**Sodium-doped crystals that contain oxygen, calculated change in volume per atom and distance to the site's neighbours**

For 7 sodium-doped crystals that contain oxygen, change in volume per atom and distance to the site's neighbours were calculated with PET-MAD-S 1.6 using UPET. The results are tabulated below.

```
crystal    crystal structure                      defect  change in volume (%)  mean distance to neighbours (Å)
Ba2ZrTaO6             P4/mmm  Na-doped, cell of 30 atoms                −1.259                             2.95
Sr2TiRuO6             P4/mmm  Na-doped, cell of 40 atoms                −0.829                             2.78
SrTiO3      cubic perovskite  Na-doped, cell of 40 atoms                −0.518                             2.79
BaCaNb2O6               P4mm  Na-doped, cell of 40 atoms                −0.497                             2.66
Ag5Pb2O6               P-31m  Na-doped, cell of 26 atoms                 0.321                             2.27
LiCuO                 I4/mmm  Na-doped, cell of 36 atoms                 2.591                             2.24
LiAlO2              P4_12_12  Na-doped, cell of 32 atoms                 2.765                             2.19
```

A larger distance to the site's neighbours generally goes with a smaller change in volume per atom in this set. An exception: the distance to the site's neighbours of Na-doped SrTiO3 is larger than that of Na-doped Sr2TiRuO6 (2.79 Å against 2.78 Å), whereas its change in volume per atom is larger (−0.518 % against −0.829 %). The distance to the site's neighbours ranges from 2.19 Å for Na-doped LiAlO2 to 2.95 Å for Na-doped Ba2ZrTaO6.